The bulk modulus, mean nearest-neighbour distance and Young's modulus were calculated for 12 crystals that contain lead. The method is PBEsol. The program is VASP.

| crystal | structure | bulk modulus (GPa) | mean nearest-neighbour distance (Å) | Young's modulus (GPa) |
|---|---|---|---|---|
| HgPbO2 | R-3m | 61.06 | 2.1216 | 30.6 |
| SnPbF4 | P4/mmm | 78.35 | 2.5201 | 62.8 |
| Si2GePbO8 | C2/m | 230.87 | 1.8342 | 312.9 |
| TlPbBr3 | cubic perovskite | 22.68 | 3.1526 | 18.4 |
| NbGaPb2O6 | Amm2 | 127.68 | 2.0377 | 124.2 |
| SnPb3Te4 | Cmmm | 45.42 | 3.1860 | 70.3 |
| Pb3BPO3 | P6_3/mmc | 52.04 | 2.0329 | 62.7 |
| ZrHfPb2O6 | R3m | 138.19 | 2.1078 | 158.9 |
| HgPb3Te3S | Pmm2 | 39.04 | 2.8713 | 54.1 |
| PtPb2 | fluorite | 83.44 | 2.9046 | 45.0 |
| Si2PbC3 | I-4m2 | 174.68 | 1.9631 | 293.8 |
| Ti2SnPbO6 | I4mm | 72.89 | 1.9686 | 101.8 |

The mean nearest-neighbour distance is largest for SnPb3Te4 (3.1860 Å) and smallest for Si2GePbO8 (1.8342 Å). The Young's modulus and the mean nearest-neighbour distance tend to move in opposite directions. A higher Young's modulus mostly goes with a smaller mean nearest-neighbour distance. The tendency does not hold for SnPb3Te4 and HgPbO2. The Young's modulus of SnPb3Te4 is higher (70.3 GPa, against 30.6 GPa for HgPbO2). Its mean nearest-neighbour distance is larger (3.1860 Å, against 2.1216 Å).